**Calculated band gap, volume per atom and formation energy of crystals that contain oxygen**

The table lists the band gap, volume per atom and formation energy of 18 crystals that contain oxygen, calculated with PBEsol in GPAW 26.7.0. No calculation is needed for the mean atomic mass, which follows from the composition given by the formula.

\begin{tabular}{lrrrrr}
\hline
crystal & structure & band gap (eV) & volume per atom (Å³) & mean atomic mass (u) & formation energy (eV/atom) \\
\hline
Ag3BiO3 & R3c & 1.6 & 16.29 & 82.9 & -0.4101 \\
ZrHfCO & P4/mmm & 0.0 & 12.01 & 74.4 & -1.7563 \\
FeSnPb2O6 & P4/mmm & 0.0 & 12.44 & 68.5 & -1.2750 \\
HfW2GeO8 & Immm & 0.0 & 10.98 & 62.2 & -2.1924 \\
Ge2Bi2O7 & Fd-3m & 2.2 & 11.97 & 61.4 & -1.5190 \\
LaCd2SbO6 & R-3 & 1.9 & 13.94 & 58.1 & -1.8509 \\
ZrHf2SnO8 & I-42m & 3.7 & 11.12 & 57.9 & -3.0560 \\
Cu2HgSiO4 & Pmn2\_1 & 0.0 & 11.91 & 52.5 & -1.1896 \\
La2YAlO6 & P4/mmm & 1.7 & 13.21 & 49.0 & -3.1477 \\
HfTiO4 & Pmn2\_1 & 3.4 & 18.73 & 48.4 & -3.1775 \\
Zr2HfTiO8 & Amm2 & 2.8 & 10.70 & 44.7 & -3.3666 \\
Sr3TiNb2O9 & P-3m1 & 0.0 & 12.57 & 42.7 & -3.0587 \\
Sr3TiMoO8 & R3m & 2.7 & 14.76 & 41.1 & -2.8146 \\
WSO6 & P4mm & 1.4 & 12.07 & 39.0 & -1.3649 \\
MgZn5O6 & R3 & 1.1 & 11.82 & 37.3 & -1.6642 \\
AgNO3 & R3m & 1.4 & 12.08 & 34.0 & -0.2869 \\
Fe2O3 & R-3c & 0.0 & 8.57 & 31.9 & -1.2478 \\
V2AsPO8 & I-4 & 0.7 & 17.57 & 28.0 & -1.8036 \\
\hline
\end{tabular}

The volume per atom ranges from 8.57 Å³ for Fe2O3 to 18.73 Å³ for HfTiO4. The band gap shows no systematic dependence on the volume per atom for these crystals. These calculations say nothing about whether all of the crystals can be made, and some exist only on paper.